**Crystals that contain arsenic compared by mean nearest-neighbour distance and density**

The table lists the mean nearest-neighbour distance and density of 18 crystals that contain arsenic, calculated with PET-OMat-S+D3(BJ) in UPET. The mean atomic mass follows directly from the formula. Some of these crystals exist only on paper, and calculations like these do not show which of them can be made.

\begin{tabular}{lrrr}
\hline
crystal & mean atomic mass (u) & mean nearest-neighbour distance (Å) & density (g/cm³) \\
\hline
Li2NbAsO6 (R3) & 27.77 & 1.911 & 4.47 \\
AsF5 (I4/m) & 28.32 & 1.761 & 3.44 \\
Ca2As2O7 (C2/m) & 31.09 & 1.816 & 3.52 \\
AlAsN2 (P3m1) & 32.48 & 1.916 & 3.99 \\
Na3AsS4 (P-42\_1c) & 34.02 & 2.434 & 2.70 \\
AsOF (Cc) & 36.64 & 1.811 & 3.62 \\
Al4As3P (Amm2) & 45.46 & 2.410 & 3.41 \\
Al2GaInAs2P2 (Cm) & 56.29 & 2.425 & 4.11 \\
Al3SbAs2 (Imm2) & 58.76 & 2.487 & 3.94 \\
Ca3Ag3As2P (P-6) & 69.41 & 2.765 & 5.71 \\
In2BAs2P (I-4m2) & 70.21 & 2.362 & 5.29 \\
GeAsSe (Pnna) & 75.51 & 2.417 & 4.96 \\
AuAsP2Se7 (C2) & 80.60 & 2.254 & 5.09 \\
RuAs2 (Pnnm) & 83.64 & 2.441 & 8.35 \\
In2AsP (P-4m2) & 83.88 & 2.585 & 5.15 \\
In4SbAs2P (Pm) & 95.23 & 2.630 & 5.39 \\
GaIn3Sb2As2 (Pmm2) & 100.94 & 2.626 & 5.56 \\
CeRhAs (Pnma) & 105.98 & 2.622 & 9.20 \\
\hline
\end{tabular}

The mean nearest-neighbour distance ranges from 1.761 Å for AsF5 to 2.765 Å for Ca3Ag3As2P. Where the mean nearest-neighbour distance is larger, the mean atomic mass tends to be higher too. Na3AsS4 goes against this: its mean nearest-neighbour distance is larger than that of AuAsP2Se7 (2.434 Å against 2.254 Å), yet its mean atomic mass is lower (34.02 u against 80.60 u). Na3AsS4 and GeAsSe have nearly the same mean nearest-neighbour distance (2.434 Å, 2.417 Å) but clearly different mean atomic masses (34.02 u, 75.51 u).